Below you'll find volume per atom and density for 11 crystals that contain boron. These are calculated values. I used SIESTA with PBEsol. I didn't calculate the mean atomic mass. It's taken from the formula of each crystal.

```
crystal        structure  volume per atom (Å³)  density (g/cm³)  mean atomic mass (u)
B4PN3              P-43m                  7.33             3.29                 14.53
TiBeB              P-6m2                  9.62             3.89                 22.56
YAl3B2N6              Cm                 10.62             3.59                 22.96
ZrCdB2O6             R-3                 10.86             4.91                 32.12
Sc2BC2            I4/mmm                 11.55             3.59                 24.95
ScPt3B             Pm-3m                 14.94            14.25                128.20
GaCu2BSe4            I-4                 19.58             5.55                 65.44
GaBSbAs             Pmm2                 20.70             5.56                 69.30
InB4Sb5               Cm                 20.76             6.13                 76.69
TlCu2BSe4            I-4                 21.01             6.50                 82.27
Al2In4B2SbAs7       Amm2                 23.81             5.15                 73.82
```

There is a rough trend. A higher density mostly comes with a higher mean atomic mass. It doesn't hold for every pair. TiBeB has a density of 3.89 g/cm³ and Sc2BC2 one of 3.59 g/cm³. Still, the mean atomic mass of TiBeB (22.56 u) is lower than that of Sc2BC2 (24.95 u). Why is Sc2BC2 less dense than TiBeB with heavier atoms? Its atoms take up more room, 11.55 Å³ against 9.62 Å³. The highest density in the table belongs to ScPt3B (14.25 g/cm³). The lowest belongs to B4PN3 (3.29 g/cm³).